Mean nearest-neighbour distance, formation energy and density of states near the Fermi level in a set of crystals of space group P6_3/mmc

We used SIESTA with AM05 to calculate the mean nearest-neighbour distance, formation energy and density of states near the Fermi level of 14 crystals of space group P6_3/mmc. The table shows what came out.

```
crystal  mean nearest-neighbour distance (Å)  formation energy (eV/atom)  DOS within 0.2 eV of the Fermi level (states/eV per atom)
Zr3Al                                 2.9955                     -0.2955                                                        0.8
AlMoN2                                2.0940                     -0.7631                                                        0.3
VMoN2                                 2.0751                     -1.1606                                                        0.3
CaCuP                                 2.5505                     -0.8665                                                        0.1
CaCuSb                                2.7942                     -0.6370                                                        0.1
NbP                                   2.4312                     -0.5768                                                        0.5
Sc2Tl                                 2.9711                     -0.3209                                                        1.4
InCu2                                 2.5705                      0.0876                                                        0.2
Mg2PtSn                               2.7133                     -0.5154                                                        0.2
Sc2In                                 2.9652                     -0.4149                                                        1.3
PbSbS2                                2.7727                     -0.0618                                                        0.3
TiMoN2                                2.1344                     -1.2972                                                        0.6
WMoN2                                 2.1486                     -0.6856                                                        0.3
Sc2Pb                                 2.9849                     -0.3982                                                        1.6
```

The highest formation energy we found belongs to InCu2, at 0.0876 eV/atom. The lowest belongs to TiMoN2, at -1.2972 eV/atom. When we compare the formation energy with the mean nearest-neighbour distance, we see that a higher formation energy usually comes with a larger mean nearest-neighbour distance. One case that goes against this is InCu2 compared with Sc2In. With a formation energy of 0.0876 eV/atom against -0.4149 eV/atom, InCu2 has the higher formation energy, but its mean nearest-neighbour distance of 2.5705 Å is smaller than the 2.9652 Å of Sc2In. PbSbS2 and Sc2Pb also break the pattern: PbSbS2 has the higher formation energy (-0.0618 eV/atom against -0.3982 eV/atom), yet its mean nearest-neighbour distance of 2.7727 Å is smaller than the 2.9849 Å of Sc2Pb. On average, the formation energy is -0.9766 eV/atom for the 4 crystals that contain molybdenum and -0.3999 eV/atom for the rest.